This table contains 14 crystals that contain vanadium. For each, the maximum atomic spin moment, degree of spin polarisation near the Fermi level and density of states near the Fermi level were calculated with r2SCAN+rVV10 in VASP 6.6.1. Before these calculations, all structures had been relaxed with PBE+D3(BJ).

```
crystal	structure	max. spin moment of an atom (μB)	degree of spin polarisation (%)	DOS within 0.2 eV of the Fermi level (states/eV per atom)
ZrVO4	P-3m1	1.17	100.0	0.39
V2CO2	I-4m2	1.00	75.0	0.49
V2TeS3	P3m1	0.98	73.3	0.33
V2TeSeS2	P3m1	1.38	67.5	0.47
VPbSe3S	P3m1	1.59	65.4	0.53
HfVSe3S	Pm	1.41	65.2	0.33
HfVSe4	P2/m	1.48	63.7	0.35
VBiAs2Cl2	P-6m2	0.90	52.7	0.67
TiVS4	P-3m1	1.13	42.7	0.24
VBiSe4	P2/m	1.22	37.9	0.58
VSbAs2I2	P-6m2	1.18	35.9	0.52
VSnTe4	P2/m	1.63	25.3	0.62
TiVSeS3	P3m1	1.04	24.1	0.16
VSe2	P6_3/mmc	1.08	20.4	0.12
```

The degree of spin polarisation near the Fermi level ranges from 20.4 % for VSe2 to 100.0 % for ZrVO4. The degree of spin polarisation near the Fermi level and the density of states near the Fermi level appear unrelated in these data.